### Calculated volume per atom and lattice parameter c for crystals with the rutile structure that contain sulfur

This memo covers 6 crystals with the rutile structure that contain sulfur. For each one the table gives volume per atom and lattice parameter c, as calculated with LDA in SIESTA 5.4.2.

| crystal | volume per atom (Å³) | c (Å) |
|---|---|---|
| PbS2 | 26.104 | 4.034 |
| SnS2 | 23.300 | 3.825 |
| GeS2 | 19.603 | 3.535 |
| SiS2 | 17.020 | 3.341 |
| NbS2 | 19.498 | 3.281 |
| WS2 | 17.739 | 3.172 |

For lattice parameter c, the range runs from 3.172 Å for WS2 up to 4.034 Å for PbS2. In most cases a larger volume per atom goes along with a larger lattice parameter c. NbS2 goes against this: its volume per atom is larger than that of SiS2 (19.498 Å³ against 17.020 Å³), yet its lattice parameter c is smaller (3.281 Å against 3.341 Å). Volumes from LDA are usually slightly smaller than measured ones, and densities slightly higher as a result.